Table: Young's modulus, bulk modulus and formation energy of crystals of space group Pmm2

Runs in SevenNet with SevenNet-0 gave the Young's modulus, bulk modulus and formation energy of the 10 crystals of space group Pmm2 listed in the table.

```
crystal       Young's modulus (GPa)  bulk modulus (GPa)  formation energy (eV/atom)
CoNi2Cu                      159.79               190.8                       0.075
AgPtMo2                      105.15               229.5                       0.047
Ni2PdPt                      132.84               210.9                      -0.044
Fe2CoNiPt3Rh                 163.22               169.1                      -0.086
Li3Ag3Sn2                     33.59                47.5                      -0.266
WMoN2                        248.09               334.6                      -0.317
Al3BAs2P2                     93.37                83.8                      -0.337
Zn2Hg2Te3Se                   32.82                40.6                      -0.353
Al6CoNi3Rh2                   96.09               160.0                      -0.795
BaZr2PbO6                    160.99               127.6                      -2.862
```

A higher bulk modulus tended to go with a higher Young's modulus in this table. AgPtMo2 and Fe2CoNiPt3Rh were one exception. Although AgPtMo2 had the higher bulk modulus (229.5 GPa, against 169.1 GPa for Fe2CoNiPt3Rh), its Young's modulus of 105.15 GPa was lower than the 163.22 GPa of Fe2CoNiPt3Rh. The bulk modulus ranged from 40.6 GPa for Zn2Hg2Te3Se up to 334.6 GPa for WMoN2.

Whether every one of these crystals can actually be made was not settled by the calculations, and some are known only on paper.